The table below lists the minimum direct gap, formation energy and lattice parameter c of 7 crystals of space group R-3, calculated with revPBE in SIESTA 5.4.2. No calculation was needed for the mean atomic mass, which is given by the formula.

```
crystal    minimum direct gap (eV)  formation energy (eV/atom)  mean atomic mass (u)    c (Å)
La2HgSnO6                     1.66                     -2.2717                    69  14.6568
CaLa2SnO6                     3.89                     -2.7941                    53  14.5761
LiBiO3                        0.92                     -1.0034                    53  15.0287
La2BeSnO6                     3.47                     -2.5691                    50  13.4959
LiTaO3                        4.49                     -2.6253                    47  14.7544
LiNbO3                        3.88                     -2.5030                    30  14.6986
MgTiAl2O6                     3.27                     -2.7748                    22  14.1261
```

As a rule, the formation energy tends to be lower where the minimum direct gap is larger. Against the tendency, the formation energy of LiNbO3 is higher than that of MgTiAl2O6 (-2.5030 eV/atom against -2.7748 eV/atom), even though LiNbO3 has the larger minimum direct gap (3.88 eV against 3.27 eV). The mean formation energy is -2.0439 eV/atom among the 3 crystals that contain lithium and -2.6024 eV/atom among all others. LiBiO3 has the highest formation energy in the table, -1.0034 eV/atom, and CaLa2SnO6 the lowest, -2.7941 eV/atom.